Here you find calculated density and lattice parameter a for 7 crystals of the CsCl type that contain ruthenium. The method is optB88-vdW, and the program is CP2K 2026.2.

| crystal | density (g/cm³) | a (Å) |
|---|---|---|
| TaRu | 14.73 | 3.1681 |
| LuRu | 12.49 | 3.3231 |
| GaRu | 10.11 | 3.0388 |
| NbRu | 10.08 | 3.1731 |
| VRu | 9.33 | 3.0021 |
| RuSi | 8.34 | 2.9511 |
| AlRu | 7.84 | 3.0044 |

As a rule, a higher density comes with a larger lattice parameter a. There may be exceptions. Compare TaRu (density 14.73 g/cm³, lattice parameter a 3.1681 Å) with LuRu (density 12.49 g/cm³, lattice parameter a 3.3231 Å). TaRu has the higher density, yet the smaller lattice parameter a. In the series VRu 9.33 g/cm³, NbRu 10.08 g/cm³, TaRu 14.73 g/cm³, one element is replaced by the next one down its group. Each time, the density increases. Of all crystals in the table, TaRu has the highest density (14.73 g/cm³). AlRu has the lowest density (7.84 g/cm³).